In this example we consider 8 films with (100) faces. For each of them the ionisation energy, electron affinity and minimum direct gap were calculated at the PBE0@PBE level using GPAW 26.7.0, and the results are collected in the following table. All structures had been relaxed beforehand, using PBE.

| crystal | crystal structure | film | ionisation energy (eV) | electron affinity (eV) | minimum direct gap (eV) |
|---|---|---|---|---|---|
| HfO2(100) | P4_2/nmc | 5.4 Å | 6.446 | 1.422 | 5.02 |
| AlGa2P3(100) | Cmc2_1 | 11.6 Å | 6.327 | 3.252 | 3.13 |
| Al2Ga3As5(100) | Imm2 | 6.1 Å | 5.894 | 4.342 | 1.83 |
| SiGe5(100) | Imm2 | 8.1 Å, H-capped | 5.236 | 2.869 | 2.53 |
| SiGe6(100) | C2/m | 16.3 Å, H-capped | 5.089 | 3.234 | 2.07 |
| CaCdF4(100) | Pmmn | 5.8 Å | 8.910 | 2.410 | 6.50 |
| GaAlAs2(100) | C2 | 8.1 Å | 5.918 | 3.520 | 2.46 |
| Al4GaAs2P3(100) | Imm2 | 5.9 Å | 6.288 | 4.595 | 1.86 |

Broadly speaking, the minimum direct gap increases with the ionisation energy in this set, so that a higher ionisation energy generally means a larger minimum direct gap. The trend does not hold for Al4GaAs2P3(100) and SiGe5(100). Although the ionisation energy of Al4GaAs2P3(100) is higher (6.288 eV compared with 5.236 eV), its minimum direct gap of 1.86 eV is smaller than the 2.53 eV of SiGe5(100).

The ionisation energy ranges from 5.089 eV for SiGe6(100) to 8.910 eV for CaCdF4(100). Compare HfO2(100) with AlGa2P3(100). With an ionisation energy of 6.446 eV and 6.327 eV respectively, they are very close in this respect, whereas the minimum direct gap is 5.02 eV for HfO2(100) and 3.13 eV for AlGa2P3(100).